### The volume per atom and density of crystals of space group Pbcn from calculation

The volume per atom and density reported here for 14 crystals of space group Pbcn are calculated values. I obtained them with PBEsol, as implemented in Quantum ESPRESSO, and list them in the table. The mean atomic mass follows from the formula and does not depend on the calculations.

```
crystal,volume per atom (Å³),mean atomic mass (u),density (g/cm³)
CaCl2,26.98,36.99,2.3
Ir2Se3,18.02,124.27,11.5
VS2,15.75,38.35,4.0
Ta2B,14.54,124.24,14.2
PbO2,13.68,79.73,9.7
Ru2Si3,13.58,57.28,7.0
In2O3,12.26,55.53,7.5
ZrO2,12.23,41.07,5.6
HfO2,12.08,70.16,9.6
NbO2,11.62,41.63,5.9
TiO2,10.15,26.62,4.4
TaAlO4,10.04,45.32,7.5
GeO2,9.25,34.88,6.3
SiO2,7.72,20.03,4.3
```

The density ranges from 2.3 g/cm³ for CaCl2 to 14.2 g/cm³ for Ta2B. As a rule, though not without exception, a crystal with a higher mean atomic mass also has a higher density here.

This does not hold for CaCl2 and TiO2. Although CaCl2 has the higher mean atomic mass (36.99 u against 26.62 u), its density (2.3 g/cm³) is lower than that of TiO2 (4.4 g/cm³). Despite its heavier atoms, CaCl2 has the lower density, because its atoms take up more room than those of TiO2 (26.98 Å³ against 10.15 Å³ per atom). The density increases steadily along the series TiO2 4.4 g/cm³, ZrO2 5.6 g/cm³, HfO2 9.6 g/cm³, in which a single element moves down its group.